### Gap between filled and empty levels, maximum shift of a host atom, outward shift of the neighbours and defect formation energy calculated for point defects in crystals that contain oxygen

For 11 point defects in crystals that contain oxygen, the gap between filled and empty levels, maximum shift of a host atom, outward shift of the neighbours and defect formation energy were computed at the PBEsol level with VASP 6.6.1. The results are collected in the table.

| crystal | crystal structure | defect | gap between filled and empty levels (eV) | max. shift of a host atom (Å) | mean outward shift of neighbours (Å) | defect formation energy (eV) |
|---|---|---|---|---|---|---|
| MnRh2O4 | spinel | Rh-on-Mn antisite, cell of 28 atoms | 0.2 | 0.060 | 0.06 | 3.2 |
| Cu7AgO4 | R-3m | Cu vacancy (site 3 of 3), cell of 23 atoms | 0.0 | 0.209 | -0.13 | 0.5 |
| SiGe2SnO8 | Immm | O vacancy (next to 1 Ge, 1 Si and 1 Sn), cell of 35 atoms | 1.8 | 0.533 | -0.07 | 4.5 |
| MgSc2O4 | spinel | O vacancy, cell of 27 atoms | 0.9 | 0.087 | 0.01 | 6.7 |
| Al3GaO6 | Cm | O vacancy (site 1 of 6), cell of 29 atoms | 2.6 | 0.217 | -0.05 | 6.6 |
| Li2TaNbO6 | R3 | Nb-on-Li antisite (site 1 of 2), cell of 40 atoms | 0.3 | 0.218 | -0.01 | 2.3 |
| YSc3O6 | R3 | Y-on-Sc antisite (site 3 of 3), cell of 40 atoms | 4.2 | 0.095 | 0.08 | 0.4 |
| Li2NbBiO6 | R-3 | Nb vacancy, cell of 39 atoms | 0.1 | 1.092 | 0.14 | 17.8 |
| K3TaO8 | I-42m | K vacancy (4-fold site), cell of 23 atoms | 0.0 | 0.122 | 0.03 | 4.0 |
| Ba2SrWO6 | R-3 | W-on-Ba antisite, cell of 30 atoms | 0.1 | 0.871 | -0.26 | 6.5 |
| BaCaW2O8 | I-4 | O vacancy (site 1 of 2), cell of 23 atoms | 1.4 | 0.257 | 0.14 | 5.5 |

No clear relation between the gap between filled and empty levels and the outward shift of the neighbours is apparent in this table.